### Crystals that contain rhodium: formation energy, mean nearest-neighbour distance and density of states near the Fermi level

Each row of the table is one of 10 crystals that contain rhodium, and the columns give the formation energy, mean nearest-neighbour distance and density of states near the Fermi level. All values come from calculations with PBE, run in VASP 6.6.1.

```
crystal	formation energy (eV/atom)	mean nearest-neighbour distance (Å)	DOS within 0.2 eV of the Fermi level (states/eV per atom)
Al5RhWMo (P4/mmm)	-0.170	2.7208	0.74
Rh3Sn2S2 (R-3m)	-0.496	2.4601	0.62
Pt2RhTe6 (C2/m)	-0.413	2.6856	0.25
CaRhSO2 (P4/mmm)	-1.108	2.2229	1.00
Al4CoRh (R-3m)	-0.492	2.4459	0.50
Al4NiRhIr2 (P4mm)	-0.902	2.5700	0.41
RhIr (Pmmm)	-0.013	2.7165	1.16
Ga2RhRu (P4/mmm)	-0.501	2.6232	0.38
AlRh (C2/m)	-0.896	2.5735	0.50
Rh6WMo (P-6m2)	-0.270	2.7007	0.82
```

The mean nearest-neighbour distance and the formation energy tend to go together in this table: a larger mean nearest-neighbour distance usually comes with a higher formation energy. AlRh and Al4CoRh go against this tendency. The mean nearest-neighbour distance of AlRh (2.5735 Å) is larger than that of Al4CoRh (2.4459 Å), yet its formation energy (−0.896 eV/atom) is lower than the formation energy of Al4CoRh (−0.492 eV/atom). Of all crystals in the table, Al5RhWMo has the largest mean nearest-neighbour distance (2.7208 Å) and CaRhSO2 the smallest (2.2229 Å). Some of these crystals exist only on paper, and calculations of this kind do not show which of them can be made.